Results for tungsten vacancies, density of states near the Fermi level and defect formation energy

For 11 tungsten vacancies, I calculated density of states near the Fermi level and defect formation energy with r2SCAN in the unnamed code, and the table collects them.

| crystal | crystal structure | defect | DOS within 0.4 eV of the Fermi level (states/eV per atom) | defect formation energy (eV) |
|---|---|---|---|---|
| NbW2Mo2C5 | P3m1 | W vacancy (site 2 of 2), cell of 39 atoms | 0.30 | 5.931 |
| W5Mo2C7 | Cm | W vacancy (site 4 of 5), cell of 41 atoms | 0.20 | 5.846 |
| Ta3W2 | Fmmm | W vacancy, cell of 34 atoms | 0.91 | 4.095 |
| TaWSi4 | C2/m | W vacancy, cell of 35 atoms | 0.28 | 4.086 |
| Nb5W2 | I4/mmm | W vacancy, cell of 34 atoms | 1.04 | 3.810 |
| W6Mo | C2/m | W vacancy (next to 1 Mo and 7 W), cell of 27 atoms | 0.46 | 3.635 |
| NbWSi2C4 | P3m1 | W vacancy, cell of 31 atoms | 0.26 | 1.973 |
| Ta4Ru3W | I4/mmm | W vacancy, cell of 31 atoms | 0.74 | 1.717 |
| HfNbW2O8 | P2/m | W vacancy, cell of 23 atoms | 0.23 | 0.267 |
| TiW2B6 | R-3m | W vacancy, cell of 35 atoms | 0.33 | -0.844 |
| VW2N3 | Amm2 | W vacancy (site 1 of 2), cell of 29 atoms | 0.31 | -2.563 |

There's no obvious connection between defect formation energy and density of states near the Fermi level in these numbers. For the W vacancy in VW2N3 the defect formation energy is -2.563 eV, the lowest in the set, whereas the W vacancy in NbW2Mo2C5 reaches 5.931 eV, the highest.

Energies refer to neutral defects, with atoms exchanged with the pure elements.